This brief covers 15 crystals that contain ruthenium. Their density and volume per atom, as listed in the table, were calculated with PET-MAD-S 1.6 in UPET. The mean atomic mass column follows from the formulas and is not an outcome of the calculations.

```
crystal	density (g/cm³)	mean atomic mass (u)	volume per atom (Å³)
Al4CuRu (R-3m)	4.6	45.42	16.4
RuP4 (P-1)	4.7	44.99	15.8
LaRu4P12 (Im-3)	5.7	53.82	15.6
Fe3RuC4 (R3)	7.4	39.58	8.9
Ru2Mo2P3C (P3m1)	7.9	62.37	13.1
Ti2RuMo (P4/mmm)	8.0	73.19	15.2
NbRuW2O8 (Cmmm)	8.6	57.47	11.1
TaAlRu2 (P4/mmm)	11.6	102.52	14.6
HfRuN2 (P-6m2)	12.0	76.89	10.7
ZnPdRuPb (P4mm)	12.2	120.02	16.3
RhRu (C2/m)	12.5	101.99	13.6
TaRuGe (P-6m2)	12.9	118.22	15.3
PtRu9 (P-6m2)	13.4	110.47	13.7
PtRu3 (Pmmm)	14.8	124.57	13.9
Ir2RuW (Pmm2)	19.3	167.34	14.4
```

The volume per atom ranges from 8.9 Å³ for Fe3RuC4 to 16.4 Å³ for Al4CuRu. No clear relation between volume per atom and density is evident in this table. Density follows directly from two quantities: the mean atomic mass and the volume per atom. The first divided by the second, in u and Å³, and then multiplied by 1.6605, yields the density in g/cm³. A close agreement in volume per atom between TaAlRu2 (14.6 Å³) and Ir2RuW (14.4 Å³) is not reflected in their density, which is 11.6 g/cm³ for TaAlRu2 and 19.3 g/cm³ for Ir2RuW.

It should be borne in mind that such calculations do not show whether every crystal listed can be synthesised. Some are known only as computed structures.